# Results for films with (001) faces that contain germanium: work function, surface energy and density of states near the Fermi level

The table lists work function, surface energy and density of states near the Fermi level for 10 films with (001) faces that contain germanium, all calculated with PBE in Quantum ESPRESSO 7.5.

```
crystal,crystal structure,film,work function (eV),surface energy (J/m²),DOS within 0.2 eV of the Fermi level (states/eV per atom)
Zr2Si3Ge(001),C2/m,7.4 Å,4.23,1.314,0.366
Ge5Pb(001),C2/m,9.8 Å,4.55,0.776,0.341
Pd2SiGe(001),P2_1/m,18.9 Å,4.46,1.104,0.364
FeGe(001),P2_13,4.7 Å,4.45,1.043,0.759
CoNiSiGe(001),P2_1,4.6 Å,4.53,1.097,0.768
WSiGe(001),Cmcm,11.6 Å,4.37,1.907,0.625
Ta2NbSi3Ge3(001),C2,6.7 Å,4.28,2.052,0.783
Ge3Sn4(001),C2/m,18.5 Å,4.14,0.288,0.491
Ni3Si2Ge(001),Pmmn,4.8 Å,4.37,1.286,0.490
NiPdGe(001),P4/nmm,12.6 Å,4.35,1.033,0.193
```

Sorting by work function gave no clear order in surface energy.